Table of volume per atom, minimum optical phonon frequency and maximum zone-centre phonon frequency without LO shift for crystals that contain gallium

For this table I ran VASP with r2SCAN+rVV10 on 6 crystals that contain gallium and took their volume per atom, minimum optical phonon frequency and maximum zone-centre phonon frequency without LO shift from the output. The mean atomic mass I list is simply worked out from the formula of each crystal.

```
crystal   structure  mean atomic mass (u)  volume per atom (Å³)  min. optical phonon at Γ (cm⁻¹)  max. phonon at Γ, no LO shift (cm⁻¹)
GaInS2        P-3m1                    62                23.896                             19.1                                 332.2
GaInTeSe      P-6m2                    98                30.006                             24.2                                 281.9
GaInSb2        P3m1                   107                31.672                             29.4                                 211.4
GaCuS2       P4/mmm                    49                15.501                             47.4                                 323.8
AlGaBiP        Pmm2                    84                25.359                             51.5                                 390.2
GaBAsP          R3m                    47                16.836                            105.0                                 718.5
```

- The spread in volume per atom is set by GaInSb2, at 31.672 Å³, and GaCuS2, at 15.501 Å³.
- There is a loose tendency for crystals with a larger volume per atom to have a higher mean atomic mass too.
- Compare GaBAsP with GaCuS2. The volume per atom of GaBAsP is 16.836 Å³, that of GaCuS2 15.501 Å³, but the mean atomic mass of GaBAsP, 47 u, is lower than that of GaCuS2, 49 u.